Results for crystals that contain yttrium: band gaps

Calculations with SCAN, performed in VASP 6.6.1, provide the band gaps of the 11 crystals that contain yttrium tabulated below. The crystal structures had been relaxed with r2SCAN beforehand. The column for mean atomic mass requires no calculation, since it is determined by the chemical formula.

| crystal | structure | band gap (eV) | mean atomic mass (u) |
|---|---|---|---|
| Y6ScGaN8 | P2/m | 0.76 | 48 |
| YFeO3 | P6_3/mmc | 0.22 | 39 |
| YFe3 | R-3m | 0.00 | 64 |
| YGa2 | P6/mmm | 0.00 | 76 |
| Y4As2Te3 | P-43m | 0.24 | 99 |
| Y4S3O3 | P2/m | 1.16 | 50 |
| Na3YCl6 | R-3 | 5.88 | 37 |
| Y5Pb3 | P6_3/mcm | 0.00 | 133 |
| Y2Re4SiGeC2 | Amm2 | 0.00 | 105 |
| Y3InN4 | R-3m | 1.33 | 55 |
| YCd | CsCl type | 0.00 | 101 |

- In general, the band gap is smaller where the mean atomic mass is higher.
- A counterexample is provided by Y3InN4 and YFeO3. The former has the higher mean atomic mass, 55 u as opposed to 39 u, but the larger band gap, 1.33 eV as opposed to 0.22 eV.
- Another case of this kind concerns Y4As2Te3 and YFe3. The mean atomic mass of Y4As2Te3, at 99 u, is higher than the 64 u found for YFe3. Nevertheless, its band gap is larger, with 0.24 eV compared with 0.00 eV.